**Maximum zone-centre phonon frequency without LO shift, lattice parameter a, density of states near the Fermi level and density across a set of crystals with the rock-salt structure**

Here we look at 7 crystals with the rock-salt structure. For each one, the maximum zone-centre phonon frequency without LO shift, lattice parameter a, density of states near the Fermi level and density were computed with PBEsol+D3, using GPAW, and the results are collected in the table.

| crystal | max. phonon at Γ, no LO shift (cm⁻¹) | a (Å) | DOS within 0.2 eV of the Fermi level (states/eV per atom) | density (g/cm³) |
|---|---|---|---|---|
| InTe | 92.86 | 6.1068 | 0.432 | 7.070 |
| InAs | 130.39 | 5.6049 | 0.540 | 7.158 |
| InP | 184.19 | 5.4152 | 0.505 | 6.098 |
| GaAs | 140.33 | 5.2841 | 0.535 | 6.512 |
| AlAs | 205.58 | 5.2241 | 0.384 | 4.747 |
| GaP | 185.48 | 5.0851 | 0.527 | 5.087 |
| AlP | 259.69 | 5.0146 | 0.321 | 3.053 |

A crystal with a higher maximum zone-centre phonon frequency without LO shift will, more often than not, have a smaller lattice parameter a. Not every pair follows this rule. InP has a higher maximum zone-centre phonon frequency without LO shift than GaAs (184.19 cm⁻¹ against 140.33 cm⁻¹), yet its lattice parameter a is larger: 5.4152 Å against 5.2841 Å. In AlAs 5.2241 Å, GaAs 5.2841 Å, InAs 5.6049 Å, a single element is replaced by the next one down its group each time, and the lattice parameter a goes up with each replacement. A mean lattice parameter a of 5.7090 Å for the 3 crystals that contain indium stands against 5.1520 Å for all the others. Scanning the lattice parameter a column, you will find the largest value for InTe, at 6.1068 Å, and the smallest for AlP, at 5.0146 Å.